Below are the band gap and minimum optical phonon frequency of 17 crystals that contain sulfur. None of these numbers are measured. They come from PBEsol calculations done in VASP 6.6.1. The mean atomic mass column comes from the chemical formula alone, not from the calculations.

| crystal | structure | band gap (eV) | min. optical phonon at Γ (cm⁻¹) | mean atomic mass (u) |
|---|---|---|---|---|
| SnPb7Se4S4 | Cmmm | 0.000 | -89.4 | 126 |
| CaS2 | Immm | 0.000 | 125.0 | 35 |
| SnS | P4_2/mmc | 0.000 | -66.1 | 75 |
| Cu2TeS | I-42d | 0.000 | 55.9 | 72 |
| CdTe4S | Pmn2_1 | 0.000 | -61.7 | 109 |
| Zn2TeS | P4/mmm | 0.000 | -112.8 | 73 |
| Cd3HgSe2S2 | Pmm2 | 0.237 | 25.1 | 95 |
| LuVS4 | I4_1/amd | 0.507 | -47.1 | 59 |
| Pb4Se3S | P-6m2 | 1.033 | 26.8 | 137 |
| Li2VCuS4 | P-42m | 1.231 | 73.9 | 32 |
| Ba2S3 | I4_1md | 1.493 | 31.7 | 74 |
| CsLiMoS4 | F-43m | 1.544 | -64.2 | 52 |
| MgZn3CdS5 | R3m | 1.620 | 35.1 | 49 |
| Mg5Se4S | Immm | 1.778 | 88.5 | 47 |
| Ca3SeS2 | P-3m1 | 1.930 | 111.5 | 44 |
| SiS2 | P4_12_12 | 2.125 | 57.6 | 31 |
| KLiZnS2 | I-4m2 | 2.516 | 81.8 | 35 |

- The mean atomic mass and the minimum optical phonon frequency broadly run in opposite directions here. A higher mean atomic mass usually means a lower minimum optical phonon frequency, though not in every case.
- Pb4Se3S and Zn2TeS are a case where the trend breaks. Although Pb4Se3S has the higher mean atomic mass, at 137 u versus 73 u, its minimum optical phonon frequency is higher, at 26.8 cm⁻¹ versus -112.8 cm⁻¹.
- Averaged over the 3 entries that contain tellurium, the minimum optical phonon frequency is -39.5 cm⁻¹, compared with 27.9 cm⁻¹ for the remaining ones.

With PBEsol, calculated band gaps tend to come out smaller than the measured ones. A quick note on reading the phonon table: imaginary frequencies are listed as negative numbers, and any one of them means the structure isn't stable in this form.